For 11 crystals of space group P3m1, the density and maximum zone-centre phonon frequency without LO shift were calculated with PBEsol, using VASP. The table collects the results. The mean atomic mass in the table follows from the formula alone and needs no calculation.

```
crystal    mean atomic mass (u)  density (g/cm³)  max. phonon at Γ, no LO shift (cm⁻¹)
GeSnSeS                   75.59            5.254                                254.81
CdHg2Te2S                133.47            7.081                                258.66
HgPtS2                   114.95            8.452                                332.01
LiInTe2                   94.24            4.889                                364.30
SiGe3                     61.49            4.651                                389.48
ZnHgO2                    74.49            8.671                                559.68
AlIn3As3N                 76.28            5.426                                678.08
YScBN3                    31.12            5.056                                702.74
GaBSbN                    54.08            5.986                                841.43
Y2GaBN4                   39.30            4.844                               1128.71
In3BN4                    51.41            6.495                               1153.41
```

The maximum zone-centre phonon frequency without LO shift ranges from 254.81 cm⁻¹ for GeSnSeS to 1153.41 cm⁻¹ for In3BN4. In general, the mean atomic mass is lower where the maximum zone-centre phonon frequency without LO shift is higher, though not in every case. HgPtS2 and GeSnSeS go against the tendency. With 332.01 cm⁻¹ against 254.81 cm⁻¹, the maximum zone-centre phonon frequency without LO shift of HgPtS2 is higher, while its mean atomic mass, 114.95 u, is higher than that of GeSnSeS, 75.59 u. AlIn3As3N and SiGe3 also break the trend. The maximum zone-centre phonon frequency without LO shift of AlIn3As3N is higher (678.08 cm⁻¹ vs. 389.48 cm⁻¹), but its mean atomic mass is higher (76.28 u vs. 61.49 u). The 4 crystals that contain boron have a mean maximum zone-centre phonon frequency without LO shift of 956.57 cm⁻¹, the others one of 405.29 cm⁻¹. Whether every crystal here can actually be made is not answered by these calculations. Some are known only on paper.